### Computed volume per atom and density for a set of crystals of space group P-6m2 that contain antimony

What follows is a table of volume per atom and density for 8 crystals of space group P-6m2 that contain antimony, computed with UPET 0.3.1 at the PET-MAD-S 1.6 level. Unlike the other columns, the mean atomic mass is not calculated in these runs. It is derived from the formula alone.

| crystal | mean atomic mass (u) | volume per atom (Å³) | density (g/cm³) |
|---|---|---|---|
| InAu2Sb | 157.6 | 22.6 | 11.557 |
| In2Bi3Sb | 163.1 | 30.2 | 8.968 |
| InAg2Sb | 113.1 | 23.2 | 8.107 |
| Ba2Cu2SbP | 92.4 | 26.4 | 5.814 |
| Ti4AlSbC2 | 45.5 | 14.4 | 5.263 |
| KZnSb | 75.4 | 31.3 | 4.006 |
| Li6BiSb | 46.5 | 20.3 | 3.816 |
| Na6BiSb | 58.6 | 29.9 | 3.256 |

The density ranges from 3.256 g/cm³ for Na6BiSb up to 11.557 g/cm³ for InAu2Sb. Across the table, crystals with a higher mean atomic mass tend to have a higher density as well, although the trend is not strict. Set against Ti4AlSbC2, Na6BiSb breaks the pattern: with 58.6 u its mean atomic mass is higher than the 45.5 u of Ti4AlSbC2, but with 3.256 g/cm³ its density is lower than the 5.263 g/cm³ of Ti4AlSbC2. Although the atoms of Na6BiSb are heavier on average than those of Ti4AlSbC2, Na6BiSb has the lower density. Density is the mean atomic mass divided by the volume per atom, and the volume per atom of Na6BiSb, 29.9 Å³, is larger than the 14.4 Å³ of Ti4AlSbC2, which is enough to explain the result. For the 3 crystals that contain indium, the mean density comes to 9.544 g/cm³, against 4.431 g/cm³ for the other entries.